Volume per atom and lattice parameter c for crystals of space group I422

For 8 crystals of space group I422, the table shows volume per atom and lattice parameter c. These are results of LDA calculations run in VASP. Mean atomic mass is taken from the formula rather than calculated.

| crystal | mean atomic mass (u) | volume per atom (Å³) | c (Å) |
|---|---|---|---|
| ZnAl4Pt | 61.40 | 15.53 | 4.967 |
| Al4CoCu | 38.40 | 13.53 | 4.777 |
| GaIn3Te4 | 115.57 | 28.57 | 6.956 |
| Al4CuRh | 45.73 | 14.58 | 4.951 |
| Al4CuPt | 61.09 | 14.97 | 4.909 |
| CsKH2F4 | 31.25 | 14.75 | 7.117 |
| Al4CuAg | 46.56 | 15.51 | 4.993 |
| CoAuPb4 | 180.78 | 22.24 | 5.617 |

The smallest volume per atom is that of Al4CoCu, 13.53 Å³. The largest is that of GaIn3Te4, 28.57 Å³. The mean atomic mass and the volume per atom broadly rise together in this table. Not every pair follows the tendency. Al4CoCu has a higher mean atomic mass than CsKH2F4 (38.40 u and 31.25 u), but its volume per atom is smaller (13.53 Å³ and 14.75 Å³). Mean volume per atom: 14.82 Å³ for the 5 crystals that contain aluminium, 21.85 Å³ for the rest.